Listed below are the volume per atom and density of 8 crystals of space group Cm. The numbers come from calculations with GFN1-xTB as the method and tblite as the code. The mean atomic mass in the table is not a calculated result but follows directly from the formula.

```
crystal     mean atomic mass (u)  volume per atom (Å³)  density (g/cm³)
Ge9Sn2C                    75.26                 22.49              5.6
Be2TeSe                    56.15                 19.25              4.8
Al3GaInAs5                 64.01                 22.75              4.7
Si8GeSn2C5                 37.17                 15.69              3.9
B6AsP2N3                   20.31                  9.02              3.7
Al8As5P3                   42.71                 21.49              3.3
Al4GaSbP4                  42.33                 22.17              3.2
Si8GeC3                    27.78                 17.17              2.7
```

As a rule, where the mean atomic mass is higher, the volume per atom is larger too. Compare Be2TeSe with Al4GaSbP4: although Be2TeSe has the higher mean atomic mass, 56.15 u as opposed to 42.33 u, its volume per atom (19.25 Å³) is smaller than that of Al4GaSbP4 (22.17 Å³). If only the 3 crystals that contain aluminium are taken, the mean volume per atom is 22.14 Å³. For the crystals that remain it is 16.72 Å³. The volume per atom spans from 9.02 Å³ for B6AsP2N3 to 22.75 Å³ for Al3GaInAs5.